**Calculated degree of spin polarisation near the Fermi level, maximum atomic spin moment and density for crystals of space group Pmm2 that contain ruthenium**

Here are 13 crystals of space group Pmm2 that contain ruthenium with their degree of spin polarisation near the Fermi level, maximum atomic spin moment and density. The values come from PBEsol calculations run in VASP. No calculation is behind the mean atomic mass. It is read off the formula.

| crystal | degree of spin polarisation (%) | max. spin moment of an atom (μB) | density (g/cm³) | mean atomic mass (u) |
|---|---|---|---|---|
| Al5CoNi2Ru | 15.31 | 0.98 | 5.15 | 46 |
| Al5Ni2IrRu | 17.47 | 0.73 | 6.43 | 61 |
| TaRuSn2O6 | 19.58 | 0.47 | 7.99 | 62 |
| MnCo2Ni4Ru | 6.48 | 2.86 | 9.70 | 64 |
| Co6NiRu | 17.65 | 1.63 | 9.92 | 64 |
| Co6PdRu | 21.61 | 1.66 | 10.20 | 70 |
| Al5Ag2IrRu | 21.37 | 0.62 | 6.61 | 72 |
| Co3Ni2Ru3 | 2.63 | 0.69 | 10.91 | 75 |
| Co2Ni3PdRu2 | 9.50 | 1.38 | 10.67 | 75 |
| TaAlCo5Ru | 23.62 | 0.77 | 10.77 | 75 |
| CoRu | 16.37 | 0.90 | 11.29 | 80 |
| TaCo5CuRu | 44.25 | 1.61 | 11.37 | 80 |
| CoCuRu2 | 22.87 | 1.29 | 11.00 | 81 |

Crystals with a higher mean atomic mass mostly have a higher density as well, though not in every case. Al5Ag2IrRu and Co6NiRu go against this. Al5Ag2IrRu has the higher mean atomic mass of the two (72 u against 64 u), yet its density is lower: 6.61 g/cm³ against 9.92 g/cm³.

Al5Ag2IrRu has the heavier atoms, yet it is the less dense of the two. The reason is the room they take up: a volume per atom of 18.0 Å³ against 10.7 Å³ for Co6NiRu. Density is mean atomic mass over volume per atom, so the extra room more than offsets the extra mass. Of all the crystals here, Al5CoNi2Ru has the lowest density, 5.15 g/cm³, and TaCo5CuRu the highest, 11.37 g/cm³. Mean density: 7.24 g/cm³ for the 4 crystals that contain aluminium, 10.34 g/cm³ for all others.